Crystals of the NiAs type: bulk modulus and lattice parameter c

Using VASP 6.6.1 with PBE+D3(BJ), we obtained the bulk modulus and lattice parameter c of 7 crystals of the NiAs type, listed in the table below.

```
crystal  bulk modulus (GPa)  c (Å)
CdSe                   68.1  6.632
InTe                   45.0  7.624
GaAs                   77.8  6.358
BiSe                   60.7  8.393
InSe                   54.3  7.257
ZnSe                   79.6  6.101
BiTe                   49.2  8.662
```

The bulk modulus spans from 45.0 GPa for InTe to 79.6 GPa for ZnSe. As the lattice parameter c grows, the bulk modulus tends to fall, though not in every case. An exception appears between BiSe (lattice parameter c 8.393 Å, bulk modulus 60.7 GPa) and InTe (lattice parameter c 7.624 Å, bulk modulus 45.0 GPa). The lattice parameter c is larger for BiSe, but its bulk modulus is higher.